### Table of distance to the site's neighbours and density of states near the Fermi level for point defects in crystals that contain selenium

The table below lists the distance to the site's neighbours and density of states near the Fermi level of 9 point defects in crystals that contain selenium, as calculated with PBEsol in VASP.

```json
[
  {"crystal": "Mg2CdSnSe4", "crystal structure": "P4/mmm", "defect": "25% Cl", "mean distance to neighbours (Å)": 2.86, "DOS within 0.4 eV of the Fermi level (states/eV per atom)": 0.24},
  {"crystal": "PtTeSe", "crystal structure": "P3m1", "defect": "Bi-doped, cell of 27 atoms", "mean distance to neighbours (Å)": 2.75, "DOS within 0.4 eV of the Fermi level (states/eV per atom)": 0.31},
  {"crystal": "MgSe2", "crystal structure": "P6_3/mmc", "defect": "Br-doped, cell of 24 atoms", "mean distance to neighbours (Å)": 2.71, "DOS within 0.4 eV of the Fermi level (states/eV per atom)": 0.22},
  {"crystal": "Rh3Pb2Se2", "crystal structure": "R-3m", "defect": "As-doped, cell of 28 atoms", "mean distance to neighbours (Å)": 2.64, "DOS within 0.4 eV of the Fermi level (states/eV per atom)": 0.51},
  {"crystal": "ZrTiSe4", "crystal structure": "–", "defect": "16.7% Al, sheet", "mean distance to neighbours (Å)": 2.58, "DOS within 0.4 eV of the Fermi level (states/eV per atom)": 0.18},
  {"crystal": "VSe2", "crystal structure": "–", "defect": "25% Nb, sheet", "mean distance to neighbours (Å)": 2.56, "DOS within 0.4 eV of the Fermi level (states/eV per atom)": 0.61},
  {"crystal": "CuRh2Se4", "crystal structure": "spinel", "defect": "Ti-doped, cell of 28 atoms", "mean distance to neighbours (Å)": 2.54, "DOS within 0.4 eV of the Fermi level (states/eV per atom)": 0.38},
  {"crystal": "HfPtTeSe3", "crystal structure": "–", "defect": "25% P, sheet", "mean distance to neighbours (Å)": 2.46, "DOS within 0.4 eV of the Fermi level (states/eV per atom)": 0.18},
  {"crystal": "ZnCuSe2", "crystal structure": "R3m", "defect": "25% P", "mean distance to neighbours (Å)": 2.30, "DOS within 0.4 eV of the Fermi level (states/eV per atom)": 0.53}
]
```

No clear relation between the density of states near the Fermi level and the distance to the site's neighbours was apparent in this table. The distance to the site's neighbours ranged from 2.30 Å for ZnCuSe2 with 25% P to 2.86 Å for Mg2CdSnSe4 with 25% Cl.